The change in volume per atom, distance to the site's neighbours and substitution energy of 15 zinc-doped crystals that contain aluminium were calculated with SevenNet-0 in SevenNet 0.13.0, and the results are collected in the following table.

```
crystal     crystal structure                      defect  change in volume (%)  mean distance to neighbours (Å)  substitution energy (eV)
Al2Cu            antifluorite  Zn-doped, cell of 24 atoms                   0.0                             2.53                     0.274
AlGa8Ni6                  R-3  Zn-doped, cell of 30 atoms                  -0.1                             2.49                     0.271
AlInO3                    R3c  Zn-doped, cell of 40 atoms                  -0.8                             2.19                     1.223
Al3Ga2AsP4                R3m  Zn-doped, cell of 30 atoms                   0.3                             2.40                     0.885
Al3B5N8                    Cm  Zn-doped, cell of 32 atoms                   0.9                             1.91                     3.955
Al12CuRu                 Amm2  Zn-doped, cell of 56 atoms                   0.8                             2.86                     0.151
Al2GaInN4               P-42m  Zn-doped, cell of 32 atoms                   0.6                             2.08                     1.589
Al                        fcc  Zn-doped, cell of 27 atoms                  -0.1                             2.85                     0.074
Al10WMo                  P312  Zn-doped, cell of 48 atoms                   0.0                             2.80                     0.366
Al2GaCo2                 P3m1  Zn-doped, cell of 30 atoms                   0.3                             2.46                     1.155
TaAlO4                   Cmmm  Zn-doped, cell of 24 atoms                   3.3                             2.12                     5.406
Mg2Al3GaO8               C2/m  Zn-doped, cell of 28 atoms                   0.5                             2.09                     2.933
Al3GaInN5                 R3m  Zn-doped, cell of 40 atoms                  -1.4                             2.01                    -0.020
TiAl3              Cu3Au type  Zn-doped, cell of 32 atoms                  -0.2                             2.81                     0.220
GaAlN2                 Pmc2_1  Zn-doped, cell of 32 atoms                   1.3                             2.03                     3.622
```

There is a general tendency for the substitution energy to be higher in crystals whose change in volume per atom is larger, even if not every pair follows it. One exception is Zn-doped Al12CuRu compared with Zn-doped AlInO3. Its change in volume per atom of 0.8 % exceeds the -0.8 % of Zn-doped AlInO3, while its substitution energy of 0.151 eV is lower than the 1.223 eV of Zn-doped AlInO3. For the 3 crystals that contain oxygen, the substitution energy averages 3.187 eV, whereas the remaining crystals have a mean of 1.045 eV.

Each defect is neutral, and its energy is calculated for atoms exchanged with the pure elements.